Computed values of defect formation energy and maximum shift of a host atom for point defects in crystals that contain aluminium

The table lists the defect formation energy and maximum shift of a host atom of 13 point defects in crystals that contain aluminium, as calculated with r2SCAN in the unnamed plane-wave code.

```
crystal,crystal structure,defect,defect formation energy (eV),max. shift of a host atom (Å)
Al3GaO6,Cm,"Al vacancy (site 1 of 3), cell of 29 atoms",13.246,0.4
YAlO3,R32,"O vacancy (next to 2 Al and 2 Y), cell of 39 atoms",6.968,0.1
Sc2AlGaO6,Cm,"O vacancy (next to 2 Al and 1 Sc), cell of 29 atoms",6.244,0.5
AlGa3In2N6,P3m1,"In vacancy (site 1 of 2), cell of 35 atoms",5.828,0.2
AlRh,CsCl type,"Al-on-Rh antisite, cell of 32 atoms",5.234,0.1
Al2GaAs2P,Cm,"Al vacancy (next to 2 As and 2 P), cell of 35 atoms",4.905,0.1
Zn3AlInO6,R3m,"O vacancy (site 3 of 6), cell of 32 atoms",4.807,0.3
Al4AsP3,Amm2,"P vacancy (site 2 of 2), cell of 31 atoms",4.639,0.4
AlP,zinc blende,"Al interstitial, cell of 55 atoms",4.360,0.1
Al2Ga3InSb6,Cm,"Sb-on-Ga antisite (site 2 of 2), cell of 36 atoms",1.899,0.4
ThAl3,P6_3/mmc,"Al vacancy, cell of 23 atoms",0.861,0.1
Al2In2P3N,P3m1,"N-on-P antisite (next to 4 Al), cell of 32 atoms",0.266,0.4
AlIn5Sb4N2,Pm,"N vacancy (site 1 of 2), cell of 23 atoms",0.143,0.4
```

The defect formation energy and the maximum shift of a host atom show no clear relation in this table. The defect formation energy is highest for the Al vacancy in Al3GaO6, at 13.246 eV, and lowest for the N vacancy in AlIn5Sb4N2, at 0.143 eV.